SevenNet 0.13.0 calculations with SevenNet-l3i5 supplied the transverse speed of sound, mean nearest-neighbour distance and maximum zone-centre phonon frequency without LO shift of the 9 crystals that contain niobium tabulated below.

\begin{tabular}{lrrrr}
\hline
crystal & structure & transverse speed of sound (km/s) & mean nearest-neighbour distance (Å) & max. phonon at Γ, no LO shift (cm⁻¹) \\
\hline
NbC & rock salt & 4.681 & 2.25 & 457 \\
Ti3NbN4 & Pm-3m & 4.490 & 2.16 & 541 \\
Ba2NbFeO6 & P4/mmm & 3.650 & 2.18 & 665 \\
SrCaNb2O6 & Imm2 & 3.195 & 2.14 & 608 \\
NbAs & I4\_1md & 3.025 & 2.64 & 246 \\
ZrNb3O8 & Cmmm & 2.882 & 2.19 & 558 \\
HfTi2NbO8 & Cm & 2.867 & 1.93 & 788 \\
Ta2Nb3N5 & C2/m & 2.719 & 2.17 & 539 \\
RbNbSe3 & Amm2 & 1.580 & 2.70 & 264 \\
\hline
\end{tabular}

The maximum zone-centre phonon frequency without LO shift ranges from 246 cm⁻¹ for NbAs to 788 cm⁻¹ for HfTi2NbO8. In most cases, a crystal whose mean nearest-neighbour distance is larger has a lower maximum zone-centre phonon frequency without LO shift. Ba2NbFeO6 runs against this tendency: its mean nearest-neighbour distance of 2.18 Å is larger than that of Ti3NbN4 (2.16 Å), yet its maximum zone-centre phonon frequency without LO shift, 665 cm⁻¹, is higher than the 541 cm⁻¹ of Ti3NbN4. Another exception is formed by ZrNb3O8 and Ta2Nb3N5, since ZrNb3O8 combines the larger mean nearest-neighbour distance (2.19 Å, versus 2.17 Å for Ta2Nb3N5) with a maximum zone-centre phonon frequency without LO shift that is higher (558 cm⁻¹, versus 539 cm⁻¹). Averaged over the 4 crystals that contain oxygen, the maximum zone-centre phonon frequency without LO shift is 655 cm⁻¹, against 409 cm⁻¹ for the rest.